Effective electron mass and effective hole mass across crystals of three elements

This table brings together 9 crystals of three elements and reports their effective electron mass and effective hole mass, which we compute with PBE+D3(BJ) in PySCF. All calculations start from structures that PBEsol had already relaxed. The calculations play no part in the mean atomic mass, which the formula already gives.

```
crystal,electron mass (mₑ),mean atomic mass (u),hole mass (mₑ)
GaAl3As4 (P-4m2),0.116,56.29,0.20
Al3GaSb4 (P-4m2),0.141,79.71,0.14
Al4SbAs3 (P-43m),0.163,56.81,0.21
Al4Sb3As (P-43m),0.169,68.52,0.18
GaAlN2 (P-4m2),0.255,31.18,0.52
Ba4SeS3 (Pm-3m),0.391,90.56,0.46
Li8Se3O (Pm-3m),0.455,25.70,0.85
Li8SeO3 (Pm-3m),0.522,15.21,0.92
AgAu3O2 (R-3m),0.800,121.80,0.31
```

A larger effective hole mass usually goes with a larger effective electron mass, although the trend is not strict. One exception involves GaAlN2 and AgAu3O2. Although GaAlN2 has the larger effective hole mass, with 0.52 mₑ against 0.31 mₑ, its effective electron mass of 0.255 mₑ is smaller than that of AgAu3O2, 0.800 mₑ. Of the crystals in the table, 3 contain oxygen. Their mean effective electron mass is 0.592 mₑ, against 0.206 mₑ for the remainder.